# Table of density and Fermi velocity for crystals of space group Pmm2 that contain germanium

Calculations with PBE in the unnamed plane-wave code gave the density and Fermi velocity of 8 crystals of space group Pmm2 that contain germanium, which are collected in the table below.

```
crystal  density (g/cm³)  mean Fermi velocity (×10⁵ m/s)
SiGe2C              4.71                           9.129
GeSn2C              5.90                           6.082
Pt2SiGe            11.72                           5.579
Pd2SiGe             7.72                           6.843
CoNiGe2             8.33                           3.329
SnGeSiC             5.13                           7.191
GeSnPbC             6.98                           6.096
TaGeSnC             7.99                           4.565
```

On the whole, where the Fermi velocity was higher, the density was lower. Compared with GeSn2C, Pd2SiGe had a higher Fermi velocity, 6.843 ×10⁵ m/s against 6.082 ×10⁵ m/s, and yet a higher density, 7.72 g/cm³ against 5.90 g/cm³, contrary to the tendency. Splitting the table gave a mean Fermi velocity of 7.185 ×10⁵ m/s for the 4 crystals that contain silicon and of 5.018 ×10⁵ m/s for the others. No crystal in the table exceeded SiGe2C in Fermi velocity (9.129 ×10⁵ m/s), and none fell below CoNiGe2 (3.329 ×10⁵ m/s).